We calculated the mean nearest-neighbour distance and surface energy of 15 films that contain nitrogen at the PET-OMat-S level with UPET. The values are listed in the table below.

| crystal | crystal structure | film | mean nearest-neighbour distance (Å) | surface energy (J/m²) |
|---|---|---|---|---|
| AlB2N3(100) | I-4m2 | 8.2 Å | 1.59 | 1.9 |
| YAl4N5(100) | C2/m | 4.3 Å | 1.87 | 2.8 |
| YAl2N3(110) | Cmc2_1 | 5.0 Å | 1.91 | 1.5 |
| GaInN2(11-20) | P3m1 | 5.0 Å | 1.96 | 1.3 |
| Ti2N(001) | rutile | 6.1 Å | 1.99 | 2.5 |
| VN(11-20) | WC type | 8.1 Å | 1.99 | 3.1 |
| ZrMoN2(11-20) | P-6m2 | 6.0 Å | 2.09 | 1.2 |
| MgZrN2(11-20) | R-3m | 8.0 Å | 2.15 | 2.4 |
| TaN(11-20) | WC type | 10.3 Å | 2.17 | 2.6 |
| Hf2TiCN2(010) | Imm2 | 6.8 Å | 2.19 | 1.3 |
| ZrHfN2(010) | Pmmn | 6.8 Å | 2.23 | 1.1 |
| HfN(001) | rock salt | 6.8 Å | 2.23 | 1.1 |
| Ca2N(11-20) | R-3m | 5.3 Å | 2.24 | 0.7 |
| Y4InN5(010) | Immm | 4.8 Å | 2.29 | 0.8 |
| In4As2PN(11-20) | R3m | 8.1 Å | 2.44 | 0.3 |

Across the table, the surface energy is highest for VN(11-20) (3.1 J/m²) and lowest for In4As2PN(11-20) (0.3 J/m²). On the whole, the mean nearest-neighbour distance tends to be smaller where the surface energy is higher. A comparison of TaN(11-20) and GaInN2(11-20) runs against this tendency. TaN(11-20) has the higher surface energy of the two (2.6 J/m² against 1.3 J/m²), while its mean nearest-neighbour distance (2.17 Å) is larger than that of GaInN2(11-20) (1.96 Å). The 3 crystals that contain indium have a mean surface energy of 0.8 J/m², compared with 1.9 J/m² for the remainder.